**Computed effective hole mass, ionisation energy and minimum direct gap across single layers**

For 6 single layers, I calculated effective hole mass, ionisation energy and minimum direct gap with revPBE+D3(BJ) in CP2K, and the table collects them.

| crystal | hole mass (mₑ) | ionisation energy (eV) | minimum direct gap (eV) |
|---|---|---|---|
| GeSnSe2S2 | 0.3 | 5.99 | 0.47 |
| SnS2 | 0.4 | 6.96 | 1.86 |
| BN | 0.6 | 5.73 | 4.69 |
| PbO | 1.2 | 4.57 | 2.80 |
| GaN | 1.2 | 5.16 | 2.51 |
| AlN | 1.5 | 5.25 | 3.96 |

For GeSnSe2S2 the effective hole mass is 0.3 mₑ, the smallest in the set, whereas AlN reaches 1.5 mₑ, the largest. By and large, the effective hole mass is smaller for crystals whose ionisation energy is higher. An exception shows up with AlN, whose ionisation energy of 5.25 eV is higher than that of PbO (4.57 eV). Its effective hole mass, 1.5 mₑ, is nonetheless larger than the 1.2 mₑ of PbO. Splitting the table, the 3 crystals that contain nitrogen average 1.1 mₑ in effective hole mass, and the others 0.6 mₑ.